Calculated volume per atom, density of states near the Fermi level and density of crystals of space group Pmm2

The unnamed code was used with PBE to calculate the volume per atom, density of states near the Fermi level and density of 10 crystals of space group Pmm2. The table gives the results. The mean atomic mass was worked out from the formula. The calculations did not produce it.

```
crystal     volume per atom (Å³)  DOS within 0.2 eV of the Fermi level (states/eV per atom)  mean atomic mass (u)  density (g/cm³)
HfTi2VSi4                  15.34                                                      0.558                  54.7            5.919
NiCuAg4Sb2                 17.94                                                      0.364                  99.7            9.225
CoNiSi2                    11.46                                                      0.362                  43.4            6.293
CoNiGe2                    13.10                                                      0.469                  65.7            8.332
Zr2Pb2I3N3                 28.34                                                      0.426                 102.0            5.974
Li3Al2Pd3                  14.37                                                      0.402                  49.3            5.690
Ta3Mn3Sb2                  16.67                                                      0.637                 118.9           11.845
ZrVN2                      10.59                                                      0.639                  42.5            6.669
WMoN2                      10.27                                                      0.536                  77.0           12.439
NiCuAg4Sn2                 17.52                                                      0.353                  98.9            9.372
```

For Zr2Pb2I3N3, the volume per atom is 28.34 Å³. No other crystal here reaches that. At the other end stands WMoN2, with 10.27 Å³. Where the volume per atom is larger, the mean atomic mass is mostly higher too. Li3Al2Pd3 and WMoN2 break the tendency. With 14.37 Å³, the volume per atom of Li3Al2Pd3 is larger than the 10.27 Å³ of WMoN2. Its mean atomic mass, 49.3 u, is lower than the 77.0 u of WMoN2.